### Elastic constant C44, minimum optical phonon frequency, maximum zone-centre phonon frequency without LO shift and lattice parameter a for crystals with the Heusler structure that contain indium

Below are elastic constant C44, minimum optical phonon frequency, maximum zone-centre phonon frequency without LO shift and lattice parameter a of 6 crystals with the Heusler structure that contain indium. All values were calculated with MACE-MPA-0 in MACE 0.3.16.

| crystal | C44 (GPa) | min. optical phonon at Γ (cm⁻¹) | max. phonon at Γ, no LO shift (cm⁻¹) | a (Å) |
|---|---|---|---|---|
| MnInCo2 | 113.6 | 188.25 | 221 | 6.0226 |
| InAg2Au | 37.8 | 80.51 | 131 | 6.7220 |
| GdLuIn2 | 34.8 | 73.70 | 104 | 7.5141 |
| Mg2MnIn | 30.4 | 63.35 | 190 | 6.8380 |
| Ca2NdIn | 19.1 | 60.94 | 137 | 7.9343 |
| Ba2NdIn | 18.6 | 32.09 | 69 | 8.6113 |

Maximum zone-centre phonon frequency without LO shift ranges from 69 cm⁻¹ for Ba2NdIn to 221 cm⁻¹ for MnInCo2. Crystals with a higher maximum zone-centre phonon frequency without LO shift mostly have a smaller lattice parameter a. The trend fails for Mg2MnIn against InAg2Au. Maximum zone-centre phonon frequency without LO shift: 190 cm⁻¹ and 131 cm⁻¹. Lattice parameter a: 6.8380 Å and 6.7220 Å. So Mg2MnIn has the higher maximum zone-centre phonon frequency without LO shift, yet its lattice parameter a is larger.